Computed transverse speed of sound and mean nearest-neighbour distance for crystals of space group C2/m that contain oxygen

The table that follows reports the transverse speed of sound and mean nearest-neighbour distance of 11 crystals of space group C2/m that contain oxygen, each calculated with PBEsol in VASP. These results do not indicate whether each crystal can be made in practice, and some of the structures exist only on paper.

<table>
<tr><th>crystal</th><th>transverse speed of sound (km/s)</th><th>mean nearest-neighbour distance (Å)</th></tr>
<tr><td>MgTa2O6</td><td>2.6</td><td>1.89</td></tr>
<tr><td>Sc2Sn2O7</td><td>2.9</td><td>1.97</td></tr>
<tr><td>Ba2Ag2O3</td><td>1.7</td><td>2.14</td></tr>
<tr><td>Ca2TaBiO6</td><td>2.9</td><td>2.09</td></tr>
<tr><td>Ge3PbO8</td><td>3.7</td><td>1.92</td></tr>
<tr><td>Al4GeO8</td><td>5.0</td><td>1.80</td></tr>
<tr><td>SiGe2SnO8</td><td>4.7</td><td>1.85</td></tr>
<tr><td>CaMg2Hg3O6</td><td>1.8</td><td>2.04</td></tr>
<tr><td>Sr6Si2SO</td><td>2.3</td><td>2.70</td></tr>
<tr><td>Na2ZnSnO4</td><td>3.3</td><td>2.17</td></tr>
<tr><td>ZrSi2GeO8</td><td>5.2</td><td>1.83</td></tr>
</table>

Of all the entries, ZrSi2GeO8 reaches the highest transverse speed of sound, 5.2 km/s, whereas Ba2Ag2O3 shows the lowest, 1.7 km/s. In general, the transverse speed of sound is lower where the mean nearest-neighbour distance is larger, although the trend is not strict.

An exception is Na2ZnSnO4: its mean nearest-neighbour distance is larger than that of MgTa2O6 (2.17 Å against 1.89 Å), yet its transverse speed of sound is higher (3.3 km/s against 2.6 km/s). Of the entries, 4 crystals contain germanium, and their mean transverse speed of sound is 4.7 km/s, whereas the remaining crystals average 2.5 km/s. The mean nearest-neighbour distance of Ba2Ag2O3 (2.14 Å) is close to that of Na2ZnSnO4 (2.17 Å), whereas their transverse speed of sound is clearly different (1.7 km/s and 3.3 km/s).